Below, the minimum direct gaps are listed for 7 crystals of space group R-3m that contain fluorine. These values were obtained from calculations with HSE06 in VASP 6.6.1. The calculations were done on structures that had previously been relaxed with PBE. Unlike the other columns, the mean atomic mass follows from the formula and not from the calculations.

| crystal | minimum direct gap (eV) | mean atomic mass (u) |
|---|---|---|
| LiHF2 | 10.3 | 11.49 |
| NaYF4 | 8.8 | 31.31 |
| BaGeF6 | 7.9 | 40.49 |
| YAgF4 | 4.5 | 45.46 |
| AgHF2 | 3.7 | 36.72 |
| Rb4PdPtF12 | 3.6 | 48.41 |
| Sr2NF | 2.6 | 52.06 |

The minimum direct gap and the mean atomic mass broadly run in opposite directions: the crystals with a larger minimum direct gap mostly have a lower mean atomic mass. Against this tendency, BaGeF6 has a larger minimum direct gap than AgHF2 (7.9 eV against 3.7 eV) and still a higher mean atomic mass (40.49 u against 36.72 u). The minimum direct gap is largest for LiHF2 (10.3 eV) and smallest for Sr2NF (2.6 eV).